# Computed mean nearest-neighbour distance and density of states near the Fermi level of crystals of four elements

For 14 crystals of four elements I ran PBEsol calculations in VASP 6.6.1. The table gives the resulting mean nearest-neighbour distance and density of states near the Fermi level. The mean atomic mass column comes straight from the formula.

```
crystal,structure,mean nearest-neighbour distance (Å),mean atomic mass (u),DOS within 0.2 eV of the Fermi level (states/eV per atom)
AgPtRhBi,F-43m,2.8238,153.7,0.789
Sc2AlRuO6,P4/mmm,1.9720,31.4,0.528
ZnSnSbP,Pmm2,2.4918,84.2,0.078
Ga2InBi2P,P3m1,2.5928,117.2,0.181
Zn3Ge2As2O2,I4/mmm,2.3339,58.1,0.074
GaNiIrBi,Pmn2_1,2.5152,132.4,0.502
TaNb3CN3,P3m1,1.9929,64.2,0.347
Ga2InSbP2,Imm2,2.4367,73.0,0.016
In3TeSeS,P3m1,2.8666,97.2,0.431
LiCuBi2S6,R3,2.4389,68.1,0.693
NiPd3Si2Ge2,Pm,2.3939,72.4,0.267
HfVSiC,P4/mmm,2.3011,67.4,0.655
AlB2P2N,Imm2,1.8695,20.8,0.130
Cu2SnPbTe4,I-4,2.6519,120.4,0.459
```

In3TeSeS has the largest mean nearest-neighbour distance in the table, 2.8666 Å. AlB2P2N has the smallest, 1.8695 Å. A higher mean atomic mass tends to go with a larger mean nearest-neighbour distance, though not in every case. GaNiIrBi and In3TeSeS go against this. GaNiIrBi has the higher mean atomic mass (132.4 u against 97.2 u), yet its mean nearest-neighbour distance is smaller: 2.5152 Å against 2.8666 Å.